## Mean nearest-neighbour distance, minimum optical phonon frequency and maximum zone-centre phonon frequency without LO shift of crystals that contain palladium

Below are the mean nearest-neighbour distance, minimum optical phonon frequency and maximum zone-centre phonon frequency without LO shift of 8 crystals that contain palladium. They come from PBEsol calculations in the unnamed plane-wave code.

| crystal | structure | mean nearest-neighbour distance (Å) | min. optical phonon at Γ (cm⁻¹) | max. phonon at Γ, no LO shift (cm⁻¹) |
|---|---|---|---|---|
| NiPdSiGe | Pmc2_1 | 2.3567 | 109 | 358 |
| CaPd5Se | P4/mmm | 2.6085 | 88 | 237 |
| Au2PdSn3 | P-3m1 | 2.7659 | 33 | 187 |
| PdSnCl6 | R-3 | 2.4360 | 78 | 260 |
| CuPd2Sb | P3m1 | 2.6160 | 68 | 229 |
| ZnPd5Se | P4/mmm | 2.5724 | 87 | 231 |
| PdIrSi2 | P4/mmm | 2.5907 | 60 | 372 |
| Pd2Si | antifluorite | 2.4488 | 193 | 325 |

Minimum optical phonon frequency and mean nearest-neighbour distance mostly run in opposite directions. A higher minimum optical phonon frequency usually comes with a smaller mean nearest-neighbour distance. Compare CaPd5Se with PdSnCl6. The minimum optical phonon frequency of CaPd5Se is higher, at 88 cm⁻¹ against 78 cm⁻¹. But its mean nearest-neighbour distance is larger, at 2.6085 Å against 2.4360 Å.